Overview of Young's modulus, formation energy, mean nearest-neighbour distance and bulk modulus for crystals that contain aluminium

This page gives calculated Young's modulus, formation energy, mean nearest-neighbour distance and bulk modulus for 11 crystals that contain aluminium. The calculations were done in UPET at the PET-OMAD-S level.

```
crystal,structure,Young's modulus (GPa),formation energy (eV/atom),mean nearest-neighbour distance (Å),bulk modulus (GPa)
NbAlWN3,P-62c,213.5,-0.848,1.9437,287.45
TiTaAl6,C2/m,206.0,-0.365,2.6941,111.76
Sc5AlN6,R32,198.1,-1.827,2.0564,166.71
Sc5AlN6,P31m,193.9,-1.826,2.0495,164.09
Ti3TaAl8,Cm,181.4,-0.395,2.7000,111.01
Al2In6AsN7,Cm,118.6,-0.200,2.0804,122.31
AlGa7As6N2,R3,115.5,-0.196,2.1432,76.21
Al2AsP,Ima2,99.2,-0.493,2.3935,75.90
Al3Cu,C2/m,92.2,-0.041,2.6477,91.14
Al2Ga2In4Sb5As3,Pm,59.6,-0.126,2.6088,49.20
AlGa3Bi4,P-43m,45.5,0.073,2.7422,39.76
```

On the whole, the mean nearest-neighbour distance and the bulk modulus move in opposite directions: a larger mean nearest-neighbour distance tends to come with a lower bulk modulus. TiTaAl6 and AlGa7As6N2 go the other way. Although the mean nearest-neighbour distance of TiTaAl6 (2.6941 Å) is larger than that of AlGa7As6N2 (2.1432 Å), the bulk modulus of TiTaAl6 (111.76 GPa) is higher than that of AlGa7As6N2 (76.21 GPa). Of all crystals in the table, AlGa3Bi4 has the largest mean nearest-neighbour distance (2.7422 Å) and NbAlWN3 the smallest mean nearest-neighbour distance (1.9437 Å).